# Calculated Young's modulus and lattice parameter b of crystals of space group P2_1/m that contain silicon

The values in the table below are the Young's modulus and lattice parameter b of 13 crystals of space group P2_1/m that contain silicon, calculated with PET-MAD-S 1.6 using UPET.

```
crystal   Young's modulus (GPa)  b (Å)
ZrVSi2                    244.3  3.658
HfVSi2                    254.9  3.645
ZrTiSi2                   227.8  3.664
ZrTiSiGe                  188.4  3.716
PtIrSi2                   243.8  3.547
ZrTaSi2                   256.3  3.711
Ti3PtSi4                  156.1  3.682
PdPtSiGe                  157.8  3.584
TiIrSi2                   186.3  3.971
HfTaSi2                   267.0  3.706
Hf2SiSn                   155.0  3.915
NbWSi4                    366.5  4.574
ZrHfSi2                   221.5  3.710
```

The lattice parameter b ranges from 3.547 Å for PtIrSi2 up to 4.574 Å for NbWSi4. Between the Young's modulus and the lattice parameter b I can see no clear relation in this table.